Computed mean nearest-neighbour distance and density, crystals that contain tungsten

Calculated mean nearest-neighbour distance and density for 9 crystals that contain tungsten are tabulated here. Method: PET-OMAD-S, program: UPET. The mean atomic mass is not a calculated result. It follows from the formula.

```json
[
  {"crystal": "WS3", "structure": "ReO3 type", "mean nearest-neighbour distance (Å)": 2.32, "mean atomic mass (u)": 70.00, "density (g/cm³)": 4.7},
  {"crystal": "WO3", "structure": "P2_1/c", "mean nearest-neighbour distance (Å)": 1.80, "mean atomic mass (u)": 57.96, "density (g/cm³)": 7.0},
  {"crystal": "W2MoSi6", "structure": "C2/m", "mean nearest-neighbour distance (Å)": 2.59, "mean atomic mass (u)": 70.24, "density (g/cm³)": 8.7},
  {"crystal": "WSiC2", "structure": "Cm", "mean nearest-neighbour distance (Å)": 1.92, "mean atomic mass (u)": 58.99, "density (g/cm³)": 8.5},
  {"crystal": "WTeO6", "structure": "P4cc", "mean nearest-neighbour distance (Å)": 1.88, "mean atomic mass (u)": 50.93, "density (g/cm³)": 6.2},
  {"crystal": "WMoN2", "structure": "Cm", "mean nearest-neighbour distance (Å)": 2.16, "mean atomic mass (u)": 76.95, "density (g/cm³)": 12.9},
  {"crystal": "HfWO5", "structure": "Pm", "mean nearest-neighbour distance (Å)": 1.90, "mean atomic mass (u)": 63.19, "density (g/cm³)": 7.7},
  {"crystal": "TiW7", "structure": "Pm-3", "mean nearest-neighbour distance (Å)": 2.58, "mean atomic mass (u)": 166.84, "density (g/cm³)": 17.4},
  {"crystal": "WPO5", "structure": "Pnma", "mean nearest-neighbour distance (Å)": 1.63, "mean atomic mass (u)": 42.12, "density (g/cm³)": 4.9}
]
```

As a rule, though not without exceptions, a crystal with a larger mean nearest-neighbour distance also has a higher mean atomic mass. The comparison between WS3 and WMoN2 breaks the pattern. The mean nearest-neighbour distance is 2.32 Å for WS3 and 2.16 Å for WMoN2, but the mean atomic mass of WS3, 70.00 u, is lower than the 76.95 u found for WMoN2. W2MoSi6 and TiW7 have nearly the same mean nearest-neighbour distance (2.59 Å and 2.58 Å), but their mean atomic mass differs clearly: 70.24 u against 166.84 u. Of all entries, W2MoSi6 has the largest mean nearest-neighbour distance at 2.59 Å, while WPO5 has the smallest at 1.63 Å.